# Young's modulus, formation energy and elastic constant C11 across crystals that contain tin

Take 8 crystals that contain tin. Their Young's modulus, formation energy and elastic constant C11, as listed below, were obtained from LDA calculations in VASP 6.6.1.

<table>
<tr><th>crystal</th><th>structure</th><th>Young's modulus (GPa)</th><th>formation energy (eV/atom)</th><th>C11 (GPa)</th></tr>
<tr><td>Cs2SnPbI6</td><td>P4/m</td><td>19</td><td>-1.267</td><td>26.1</td></tr>
<tr><td>SnSeS</td><td>P3m1</td><td>55</td><td>-0.428</td><td>121.2</td></tr>
<tr><td>RbKSn2O3</td><td>R-3m</td><td>60</td><td>-1.694</td><td>89.3</td></tr>
<tr><td>SnS</td><td>rock salt</td><td>88</td><td>-0.523</td><td>167.0</td></tr>
<tr><td>Sn2SeS</td><td>R-3m</td><td>88</td><td>-0.475</td><td>108.7</td></tr>
<tr><td>LaSn3</td><td>Cu3Au type</td><td>89</td><td>-0.653</td><td>100.8</td></tr>
<tr><td>ZnCdSn2O6</td><td>R3</td><td>136</td><td>-1.811</td><td>301.6</td></tr>
<tr><td>TiSnPb2O6</td><td>P4/mmm</td><td>247</td><td>-2.186</td><td>321.1</td></tr>
</table>

Put the elastic constant C11 next to the Young's modulus. Where the elastic constant C11 is higher, the Young's modulus is mostly higher as well. Not every pair follows this. For SnSeS, the elastic constant C11 is 121.2 GPa, above the 100.8 GPa of LaSn3. But the Young's modulus of SnSeS is 55 GPa, which is lower than the 89 GPa of LaSn3.